### Volume per atom, lattice parameter c and band gap of crystals of space group C222 that contain arsenic

This table holds volume per atom, lattice parameter c and band gap for 7 crystals of space group C222 that contain arsenic. The values come from PBE calculations in GPAW.

```
crystal       volume per atom (Å³)  c (Å)  band gap (eV)
Ga2InAs3                    25.742  5.915            0.0
AlIn4SbAs6                  29.264  6.208            0.0
AlIn4BAs6                   25.284  5.845            0.0
In2SbAs                     25.779  8.062            0.0
AlGaIn4As2P4                25.396  5.868            0.5
GaAlAs2                     23.786  5.752            0.9
RbKMg4As2S2                 30.512  6.510            1.0
```

The volume per atom ranges from 23.786 Å³ for GaAlAs2 to 30.512 Å³ for RbKMg4As2S2. As a rule, a larger volume per atom goes with a larger lattice parameter c in this table.

One exception: AlIn4SbAs6 has a larger volume per atom than In2SbAs (29.264 Å³ against 25.779 Å³), while its lattice parameter c is smaller (6.208 Å against 8.062 Å). Mean volume per atom: 24.975 Å³ for the 3 crystals that contain gallium, 27.710 Å³ for the rest. Ga2InAs3 and In2SbAs have nearly the same volume per atom (25.742 Å³ and 25.779 Å³) but clearly different lattice parameter c: 5.915 Å against 8.062 Å.